### Crystals of space group Imm2 that contain antimony: calculated band gap and bulk modulus

Listed below are the calculated band gap and bulk modulus of 20 crystals of space group Imm2 that contain antimony. All values come from PBEsol calculations carried out in VASP.

| crystal | band gap (eV) | bulk modulus (GPa) |
|---|---|---|
| GaIn4Sb5 | 0.000 | 44.1 |
| In3SbP2 | 0.000 | 56.8 |
| AlIn4Sb5 | 0.000 | 43.4 |
| GaIn2Sb2As | 0.000 | 48.8 |
| In3SbAs2 | 0.000 | 50.7 |
| GaIn2Sb3 | 0.000 | 45.4 |
| In5SbAs2P2 | 0.000 | 56.2 |
| GaIn2SbAs2 | 0.000 | 54.4 |
| AlGaInSb3 | 0.187 | 49.2 |
| AlIn2Sb3 | 0.205 | 46.4 |
| AlGa4Sb5 | 0.259 | 52.4 |
| AlIn2SbP2 | 0.300 | 62.2 |
| Al4BSb5 | 0.371 | 59.4 |
| Al2GaSb2P | 0.386 | 61.0 |
| B3Sb2As | 0.611 | 115.5 |
| Al2BSbAs2 | 0.728 | 79.9 |
| B3SbAs2 | 0.730 | 126.9 |
| Al5SbAs2P2 | 0.838 | 73.0 |
| Al5Sb3As2 | 0.877 | 59.9 |
| Al2GaSbAs2 | 0.978 | 64.6 |

- As a general tendency, the bulk modulus is higher where the band gap is larger.
- The tendency does not hold for every pair. For AlIn2Sb3, the band gap is larger than for In3SbP2 (0.205 eV and 0.000 eV), but the bulk modulus is lower (46.4 GPa and 56.8 GPa).
- A further exception is AlGaInSb3. Its band gap of 0.187 eV is larger than the 0.000 eV of In5SbAs2P2, yet its bulk modulus, 49.2 GPa, is lower than that of In5SbAs2P2 (56.2 GPa).